For 8 films that contain caesium, we calculated the minimum direct gap, mean nearest-neighbour distance and ionisation energy with LDA in VASP, and the results are listed in the table.

| crystal | crystal structure | film | minimum direct gap (eV) | mean nearest-neighbour distance (Å) | ionisation energy (eV) |
|---|---|---|---|---|---|
| CsCl(110) | CsCl type | 16.8 Å | 4.584 | 3.4160 | 5.68 |
| Cs2ICl(11-20) | R-3m | 10.0 Å | 3.603 | 3.3764 | 5.29 |
| CsRb2Cl3(110) | – | 8 Å, Rb at the surface | 4.153 | 3.3319 | 5.83 |
| CsTl2Cl3(110) | – | 8 Å, Tl at the surface | 2.587 | 3.2601 | 6.32 |
| CsAg2Cl3(110) | – | 8 Å, Ag at the surface | 0.527 | 2.9716 | 7.18 |
| CsPbBr3(010) | Pnma | 9.0 Å | 3.009 | 2.9316 | 6.04 |
| CsSc3Au2Te6(110) | C2/m | 8.0 Å | 0.782 | 2.7814 | 5.06 |
| CsICl2(11-20) | R-3m | 12.0 Å | 2.293 | 2.7616 | 5.90 |

The minimum direct gap runs from 0.527 eV for CsAg2Cl3(110) up to 4.584 eV for CsCl(110). In most cases, going to a crystal with a larger mean nearest-neighbour distance also brings a larger minimum direct gap. A counterexample is CsAg2Cl3(110), which has a larger mean nearest-neighbour distance than CsICl2(11-20) (2.9716 Å against 2.7616 Å) and still a minimum direct gap that is smaller (0.527 eV against 2.293 eV).